Table of density and volume per atom for crystals that contain antimony

Calculated density and volume per atom for 11 crystals that contain antimony. Method PBE, program unnamed. Mean atomic mass: taken from the formula, not computed.

| crystal | structure | density (g/cm³) | volume per atom (Å³) | mean atomic mass (u) |
|---|---|---|---|---|
| SbS3 | ReO3 type | 2.79 | 32.39 | 54.5 |
| ScBSbP3 | Pmmm | 2.81 | 26.66 | 45.1 |
| B3Sb2P | P4/mmm | 3.95 | 21.50 | 51.2 |
| SbP | zinc blende | 4.00 | 31.73 | 76.4 |
| Rb2NbSb2 | I4/mmm | 4.66 | 36.12 | 101.5 |
| BiSbTe2S | P4/mmm | 4.91 | 41.82 | 123.6 |
| SbSe5 | P-3m1 | 5.09 | 28.06 | 86.1 |
| Sb2As3 | R-3c | 5.46 | 28.50 | 93.7 |
| Sn2Sb3Te | P-3m1 | 5.54 | 36.51 | 121.7 |
| In4Sb | Cmmm | 6.27 | 30.79 | 116.2 |
| Ge2Sb | P6/mmm | 6.38 | 23.15 | 89.0 |

Of all entries, BiSbTe2S has the largest volume per atom and B3Sb2P the smallest (41.82 Å³ and 21.50 Å³). Where the mean atomic mass is higher, the volume per atom is mostly larger too. Sb2As3 and SbS3 go against the trend. Mean atomic mass: 93.7 u and 54.5 u. Volume per atom: 28.50 Å³ and 32.39 Å³, so the volume per atom of Sb2As3 is smaller. Averaged over the 3 crystals that contain phosphorus, the volume per atom is 26.63 Å³. Over the rest it is 32.17 Å³.